The 10 crystals of space group P4/mmm that contain rhodium in the table below were calculated with PBEsol in GPAW, and for each we give the c-axis Drude plasma energy and lattice parameter a.

\begin{tabular}{lrr}
\hline
crystal & c-axis Drude plasma energy (eV) & a (Å) \\
\hline
CoRh & 7.3 & 2.611 \\
AgRh3 & 5.6 & 2.711 \\
PtRh & 9.3 & 2.728 \\
Pt3Rh & 7.2 & 2.749 \\
TaRh & 7.6 & 2.843 \\
Al2NiRh & 5.1 & 2.943 \\
Al2PtRh & 4.4 & 3.096 \\
Ga2PtRh & 4.2 & 3.134 \\
NbCo2Rh & 4.9 & 3.707 \\
TiAl2Rh & 3.9 & 3.886 \\
\hline
\end{tabular}

Broadly, where the lattice parameter a is larger, the c-axis Drude plasma energy is lower. TaRh and AgRh3 run against this pattern. TaRh has the larger lattice parameter a (2.843 Å vs. 2.711 Å), and still its c-axis Drude plasma energy, 7.6 eV, is higher than the 5.6 eV found for AgRh3. Another case runs against the tendency as well. Although the lattice parameter a of PtRh (2.728 Å) is larger than that of CoRh (2.611 Å), the c-axis Drude plasma energy of PtRh is higher than that of CoRh, with 9.3 eV against 7.3 eV. The mean c-axis Drude plasma energy is 4.5 eV among the 3 entries that contain aluminium and 6.6 eV among those that do not.